The table below collects the Grüneisen parameter, heat capacity at 300 K, lattice parameter a and Debye temperature for 6 crystals of space group Pmma that contain platinum. Every value comes from a PET-OMAD-S calculation carried out in UPET.

\begin{tabular}{lrrrr}
\hline
crystal & Grüneisen parameter at 300 K & isobaric heat capacity at 300 K (J/(K·mol of atoms)) & a (Å) & elastic Debye temperature (K) \\
\hline
TaPt & 2.3 & 24.47 & 4.6045 & 312 \\
NbPt & 2.2 & 24.27 & 4.5913 & 341 \\
PtW & 2.2 & 24.27 & 4.4615 & 357 \\
PtMo & 2.2 & 23.93 & 4.4497 & 399 \\
PtRe & 2.5 & 24.37 & 4.4226 & 348 \\
VPt & 2.1 & 23.71 & 4.3501 & 394 \\
\hline
\end{tabular}

- The Debye temperatures and lattice parameters a in the table broadly move in opposite directions, so that a crystal with a higher Debye temperature usually has a smaller lattice parameter a.
- Set against PtRe, PtW breaks the pattern: with 357 K its Debye temperature is higher than the 348 K of PtRe, but with 4.4615 Å its lattice parameter a is larger than the 4.4226 Å of PtRe.
- The lattice parameter a is largest for TaPt, with 4.6045 Å, and smallest for VPt, with 4.3501 Å.